The table lists the mean nearest-neighbour distance, effective electron mass and minimum direct gap of 9 crystals that contain lead. All values were calculated with PBEsol+D3 in SIESTA 5.4.2.

```json
[
  {"crystal": "MgPb3I8", "structure": "P2/m", "mean nearest-neighbour distance (Å)": 3.092, "electron mass (mₑ)": 0.4, "minimum direct gap (eV)": 2.575},
  {"crystal": "CdPbI4", "structure": "P3m1", "mean nearest-neighbour distance (Å)": 3.090, "electron mass (mₑ)": 0.4, "minimum direct gap (eV)": 2.274},
  {"crystal": "ZnPbI4", "structure": "P3m1", "mean nearest-neighbour distance (Å)": 3.024, "electron mass (mₑ)": 0.4, "minimum direct gap (eV)": 2.161},
  {"crystal": "KPbF3", "structure": "cubic perovskite", "mean nearest-neighbour distance (Å)": 2.562, "electron mass (mₑ)": 0.7, "minimum direct gap (eV)": 2.774},
  {"crystal": "Cd2PbS3", "structure": "I-4m2", "mean nearest-neighbour distance (Å)": 2.557, "electron mass (mₑ)": 0.3, "minimum direct gap (eV)": 1.332},
  {"crystal": "Cs2PbO3", "structure": "Cmc2_1", "mean nearest-neighbour distance (Å)": 2.382, "electron mass (mₑ)": 0.5, "minimum direct gap (eV)": 1.509},
  {"crystal": "Mg3PbF8", "structure": "Pm-3m", "mean nearest-neighbour distance (Å)": 2.234, "electron mass (mₑ)": 0.7, "minimum direct gap (eV)": 4.921},
  {"crystal": "CaPb2O5", "structure": "C2/c", "mean nearest-neighbour distance (Å)": 2.129, "electron mass (mₑ)": 0.2, "minimum direct gap (eV)": 0.461},
  {"crystal": "SiPbCS", "structure": "R3m", "mean nearest-neighbour distance (Å)": 2.039, "electron mass (mₑ)": 0.3, "minimum direct gap (eV)": 0.475}
]
```

The minimum direct gap and the effective electron mass mostly rise together. A crystal with a larger minimum direct gap usually has a larger effective electron mass. The trend has exceptions. One is MgPb3I8. Its minimum direct gap is 2.575 eV, above the 1.509 eV of Cs2PbO3. But its effective electron mass, 0.4 mₑ, is smaller than the 0.5 mₑ of Cs2PbO3. Mg3PbF8 has the largest minimum direct gap in the table, 4.921 eV. The smallest minimum direct gap belongs to CaPb2O5, with 0.461 eV.